### Films with (001) faces and their surface energy, electron affinity, ionisation energy and band gap

We ran r2SCAN calculations in GPAW for 7 films with (001) faces. The table shows the resulting surface energy, electron affinity, ionisation energy and band gap.

```
crystal      crystal structure    film  surface energy (J/m²)  electron affinity (eV)  ionisation energy (eV)  band gap (eV)
BaO2(001)               I4/mmm  13.5 Å                  0.344                   1.840                    4.58           2.74
RuSe2(001)                Pa-3   6.0 Å                  1.011                   4.254                    5.04           0.79
MgH2(001)               rutile  13.5 Å                  0.814                   1.641                    5.62           3.98
BaBr2(001)                Pnma  19.7 Å                  0.253                   1.609                    6.51           4.90
SiGeO4(001)            P-42_1m  11.2 Å                  2.766                   5.043                    6.69           1.65
GeO2(001)               rutile   4.3 Å                  2.606                   6.083                    7.22           1.14
SiO2(001)             P4_12_12   5.3 Å                  2.181                   4.118                    8.26           4.14
```

Compare the electron affinity and band gap columns. Mostly, where the electron affinity is larger, the band gap is smaller. Not all crystals follow it. SiGeO4(001) has a larger electron affinity than RuSe2(001), 5.043 eV versus 4.254 eV. Its band gap, however, is larger: 1.65 eV versus 0.79 eV. RuSe2(001) has the smallest band gap of all entries. BaBr2(001) has the largest band gap.